The table below lists the outward shift of the neighbours and defect formation energy of 9 point defects in crystals that contain oxygen, all calculated with PBE in VASP.

| crystal | crystal structure | defect | mean outward shift of neighbours (Å) | defect formation energy (eV) |
|---|---|---|---|---|
| BaSrTi2O6 | P4mm | Ti vacancy (5-fold site), cell of 29 atoms | 0.2 | 14.176 |
| SiGeO4 | Cmmm | Si vacancy, cell of 23 atoms | 0.1 | 13.536 |
| Mg2ZnO3 | Immm | Mg vacancy, cell of 29 atoms | 0.2 | 7.152 |
| Mg6ZnCdO8 | P4/mmm | Cd-on-Mg antisite (site 1 of 3), cell of 32 atoms | 0.1 | 3.817 |
| IrO2 | P4_2/mnm | Ir vacancy, cell of 23 atoms | 0.1 | 2.811 |
| LaBeSbO | P4/nmm | Be-on-Sb antisite, cell of 32 atoms | −0.3 | 2.606 |
| Al2Ga2GeO8 | C2/m | Ge-on-Ga antisite, cell of 26 atoms | 0.0 | 2.425 |
| Cu2O | Pn-3m | Cu vacancy, cell of 23 atoms | −0.1 | −0.133 |
| TiMoBi2O8 | C2 | Ti-on-Bi antisite (site 2 of 2), cell of 24 atoms | −0.1 | −2.927 |

No crystal in the table exceeds the defect formation energy of the Ti vacancy in BaSrTi2O6, at 14.176 eV, and none falls below that of the Ti-on-Bi antisite in TiMoBi2O8, at −2.927 eV. Here defect formation energy and outward shift of the neighbours go hand in hand. Where the defect formation energy is higher, the outward shift of the neighbours is usually larger too. The trend does not hold for the Be-on-Sb antisite in LaBeSbO and the Cu vacancy in Cu2O. With 2.606 eV against −0.133 eV, the Be-on-Sb antisite in LaBeSbO is the one whose defect formation energy is higher, but its outward shift of the neighbours is smaller (−0.3 Å against −0.1 Å).